The table lists the Grüneisen parameter and c-axis thermal expansion coefficient at 300 K of 11 crystals of space group I4/mmm, calculated with PET-OMAD-S in UPET 0.3.1.

| crystal | Grüneisen parameter at 300 K | c-axis thermal expansion coefficient at 300 K (×10⁻⁶/K) |
|---|---|---|
| LuAg2 | 1.920 | 20.78 |
| Au2Sn | 3.209 | 0.65 |
| YAg2 | 1.866 | 16.95 |
| HfAu2 | 2.434 | 8.17 |
| WSi2 | 1.660 | 6.88 |
| BaCu2Se2 | 2.691 | −4.53 |
| YC2 | 1.552 | 6.44 |
| Ca2Bi | 1.416 | 11.05 |
| Ca2Sb | 1.333 | 6.08 |
| Ca2As | 1.803 | 7.78 |
| TaNi3 | 2.048 | 16.67 |

Within this set, knowing the Grüneisen parameter of a crystal says little about its c-axis thermal expansion coefficient at 300 K.